For 8 crystals that contain vanadium, the formation energy and elastic constant C12 were calculated with PET-MAD-S 1.6 in UPET and are given below.

```
crystal    structure  formation energy (eV/atom)  C12 (GPa)
Ta2VN3         P-6m2                       -1.34        154
TaNb2V3N6        P-6                       -1.23        216
NbVN2            P-6                       -1.21        206
NbVCN           P3m1                       -0.89        197
V2WCN2          P3m1                       -0.89        162
Ta3VC2          P3m1                       -0.66        114
TaVSi2          R-3m                       -0.05         84
TaVGe           P3m1                        0.07        118
```

The highest formation energy belongs to TaVGe and the lowest formation energy to Ta2VN3. Crystals with a higher formation energy tend to have a lower elastic constant C12.

The trend does not hold for NbVN2 compared with Ta2VN3. With a formation energy of -1.21 eV/atom against -1.34 eV/atom, NbVN2 still has the higher elastic constant C12, 206 GPa against 154 GPa. Crystals that contain nitrogen, 5 in total, average -1.11 eV/atom in formation energy. The remaining crystals average -0.21 eV/atom.